# Mean nearest-neighbour distance and density of states near the Fermi level of crystals that contain arsenic

We calculated the mean nearest-neighbour distance and density of states near the Fermi level of 7 crystals that contain arsenic with r2SCAN+D3(BJ), running the calculations in VASP. The table gathers the results. Unlike the other values, the mean atomic mass is simply worked out from the formula of each crystal.

| crystal | structure | mean nearest-neighbour distance (Å) | DOS within 0.2 eV of the Fermi level (states/eV per atom) | mean atomic mass (u) |
|---|---|---|---|---|
| CdSnAs2 | R-3m | 2.81 | 0.520 | 95.2 |
| NbAlAs2Br2 | P2/m | 2.59 | 0.452 | 71.6 |
| HgSbAs | C2/m | 2.68 | 0.312 | 132.4 |
| In2BiAs | P4mm | 2.87 | 0.220 | 128.4 |
| NbAsS4 | Cm | 2.36 | 0.083 | 49.3 |
| GePbAs2 | R3m | 2.50 | 0.057 | 107.4 |
| SiAs2C | Pmn2_1 | 1.97 | 0.051 | 47.5 |

Start by finding the ends of the range. In2BiAs has the largest mean nearest-neighbour distance in the table, 2.87 Å, and SiAs2C has the smallest mean nearest-neighbour distance, 1.97 Å. A crystal with a larger mean nearest-neighbour distance will, more often than not, also have a higher mean atomic mass. CdSnAs2 and HgSbAs run against this tendency. CdSnAs2 has the larger mean nearest-neighbour distance of the two (2.81 Å and 2.68 Å), while its mean atomic mass is lower (95.2 u and 132.4 u).